Table of minimum direct gap and electron affinity for sheets that contain scandium

This entry collects 6 sheets that contain scandium. For each one I list the minimum direct gap and electron affinity, calculated in VASP at the PBE level.

| crystal | minimum direct gap (eV) | electron affinity (eV) |
|---|---|---|
| ScCl3 | 3.9 | 4.285 |
| ScBiS3 | 2.1 | 4.391 |
| ScSb3Te6 | 1.1 | 4.417 |
| Sc2Sb2Te3SeS2 | 1.3 | 4.648 |
| Sc4Se3S3 | 1.6 | 4.943 |
| Sc2Ge2S5 | 1.1 | 5.024 |

I see a tendency for the electron affinity to be smaller where the minimum direct gap is larger. I note Sc4Se3S3 as an exception. Against ScSb3Te6, it has the larger minimum direct gap (1.6 eV against 1.1 eV), while its electron affinity is larger (4.943 eV against 4.417 eV).